Calculated density, volume per atom and maximum atomic spin moment of crystals of three elements

The table lists the density, volume per atom and maximum atomic spin moment of 7 crystals of three elements, calculated with r2SCAN in the unnamed code.

\begin{tabular}{lrrrr}
\hline
crystal & structure & density (g/cm³) & volume per atom (Å³) & max. spin moment of an atom (μB) \\
\hline
MgNiO2 & P-6m2 & 4.42 & 10.794 & 1.635 \\
Co3Au3Sn2 & R-3m & 12.36 & 16.881 & 1.950 \\
Co3Ni4Cu3 & P3m1 & 9.23 & 10.834 & 2.021 \\
MgVO2 & C2/m & 4.65 & 9.566 & 2.278 \\
Sr3VO4 & Pm-3m & 5.07 & 15.471 & 2.493 \\
MnPd2Ge & Heusler & 9.55 & 14.798 & 4.108 \\
Gd3GaO6 & R3 & 7.82 & 13.530 & 6.925 \\
\hline
\end{tabular}

As a rule, a higher density goes with a larger volume per atom, though not in every case. Compare Co3Ni4Cu3 with Sr3VO4: density 9.23 g/cm³ against 5.07 g/cm³, volume per atom 10.834 Å³ against 15.471 Å³. The density of Co3Ni4Cu3 is higher, yet its volume per atom is smaller. The density follows from two numbers: the mean atomic mass in u and the volume per atom in Å³. Their ratio, times 1.6605, is the density in g/cm³.